The table below lists transverse speed of sound and formation energy for 11 crystals that contain oxygen, all calculated at the MACE-MPA-0 level with MACE.

| crystal | structure | transverse speed of sound (km/s) | formation energy (eV/atom) |
|---|---|---|---|
| Ba2SbPO6 | Fm-3m | 2.8 | -2.179 |
| Zr4H7O | P-43m | 2.9 | -0.944 |
| Zn5CuO6 | Cm | 2.5 | -1.382 |
| Y2TaBiO7 | Imma | 3.3 | -2.986 |
| La2TeSO2 | Aem2 | 2.2 | -2.632 |
| LaAl2SbO6 | P4/mmm | 4.2 | -2.720 |
| Ca12SiSn3O4 | Im-3m | 3.6 | -1.652 |
| BiAsO4 | Cmmm | 2.9 | -1.203 |
| SnSb2O6 | P-31m | 2.5 | -1.565 |
| Hf2TeSO2 | P2_1 | 2.0 | -2.312 |
| Lu2TaNbO8 | P2 | 2.5 | -3.382 |

At 4.2 km/s, the transverse speed of sound of LaAl2SbO6 is the highest in the set, while Hf2TeSO2 comes lowest with 2.0 km/s. As far as this table goes, knowing the formation energy says little about the transverse speed of sound.